Calculated Young's modulus, Poisson's ratio and maximum zone-centre phonon frequency without LO shift of crystals that contain gallium

The table lists Young's modulus, Poisson's ratio and maximum zone-centre phonon frequency without LO shift for 9 crystals that contain gallium, calculated with PET-MAD-S 1.6 in UPET. The mean atomic mass is not a calculated result but follows from the formula.

| crystal | structure | Young's modulus (GPa) | Poisson's ratio | mean atomic mass (u) | max. phonon at Γ, no LO shift (cm⁻¹) |
|---|---|---|---|---|---|
| NbGaN2 | P3m1 | 222.0 | 0.3270 | 47.7 | 722 |
| LiGa2 | fluorite | 26.8 | 0.3888 | 48.8 | 432 |
| Ga2Mo | P6_3/mmc | 136.2 | 0.3347 | 78.5 | 366 |
| CaAlGaSe4 | I-4 | 32.2 | 0.3078 | 64.7 | 363 |
| Al2GaIn5Sb2As6 | Pm | 71.2 | 0.2874 | 86.9 | 361 |
| Al2GaSb3 | P3m1 | 67.9 | 0.2753 | 81.5 | 323 |
| GaIn4As5 | I-4 | 72.0 | 0.2873 | 90.4 | 233 |
| GaInSbAs | Pmm2 | 71.1 | 0.2689 | 95.3 | 226 |
| GaIn2Se3 | Immm | 58.4 | 0.2852 | 89.4 | 143 |

LiGa2 shows the highest Poisson's ratio here (0.3888), while GaInSbAs shows the lowest (0.2689). Crystals whose Poisson's ratio is higher tend to have a higher maximum zone-centre phonon frequency without LO shift as well. This does not hold for LiGa2 and NbGaN2. Although LiGa2 has the higher Poisson's ratio (0.3888 against 0.3270), its maximum zone-centre phonon frequency without LO shift of 432 cm⁻¹ is lower than the 722 cm⁻¹ of NbGaN2. Mean Poisson's ratio: 0.2772 for the 3 crystals that contain antimony, 0.3218 for the others.